The table lists the longitudinal speed of sound and Young's modulus of 12 crystals of space group P4/mmm, calculated with MACE-MPA-0 in MACE 0.3.16.

```
crystal    longitudinal speed of sound (km/s)  Young's modulus (GPa)
Sr2TiPbO6                               6.088                    186
Cd2SeS                                  4.064                     76
Ga2TeS                                  4.066                     67
BaSrNb2O6                               6.553                    189
YScAl2O6                                8.669                    292
Sc2PBr3                                 4.925                     79
CaMgTi2P4                               6.679                    120
Ba2ScBiO6                               5.407                    166
Mg2TaPt3                                4.181                    185
TaAlRu2                                 6.223                    340
Sc2CoSn                                 4.765                     97
Ba2NbAsO6                               5.717                    159
```

- As a rule, a higher Young's modulus goes with a higher longitudinal speed of sound, though not in every case.
- The tendency does not hold for Sr2TiPbO6 and CaMgTi2P4. The Young's modulus of Sr2TiPbO6, 186 GPa, is higher than that of CaMgTi2P4, 120 GPa, but its longitudinal speed of sound, 6.088 km/s, is lower than the 6.679 km/s of CaMgTi2P4.
- No crystal in the table exceeds the Young's modulus of TaAlRu2, which is 340 GPa, and none falls below that of Ga2TeS, which is 67 GPa.